Results for crystals of space group C222, effective electron mass, density and lattice parameter c

For 6 crystals of space group C222, I calculated effective electron mass, density and lattice parameter c with vdW-DF-cx in SIESTA, and the table collects them.

| crystal | electron mass (mₑ) | density (g/cm³) | c (Å) |
|---|---|---|---|
| Zn5TeSeS3 | 0.13 | 4.7 | 5.6393 |
| HfSi2O6 | 0.56 | 3.6 | 5.9946 |
| Si2GeO6 | 0.70 | 2.8 | 5.7058 |
| Si2SnO6 | 0.78 | 3.1 | 5.8831 |
| TiGe2O6 | 1.71 | 3.0 | 6.1139 |
| Ti2GeO6 | 3.01 | 2.6 | 6.2107 |

By and large, the effective electron mass is smaller for crystals whose density is higher. Against the tendency, Si2SnO6 and Si2GeO6 stand the other way round in effective electron mass: Si2SnO6 has the higher density (3.1 g/cm³ vs. 2.8 g/cm³), but an effective electron mass of 0.78 mₑ, which is larger than 0.70 mₑ.

Zn5TeSeS3 has the highest density here (4.7 g/cm³), and Ti2GeO6 the lowest (2.6 g/cm³). For the 3 entries that contain germanium, the mean density comes to 2.8 g/cm³. The remaining crystals average 3.8 g/cm³.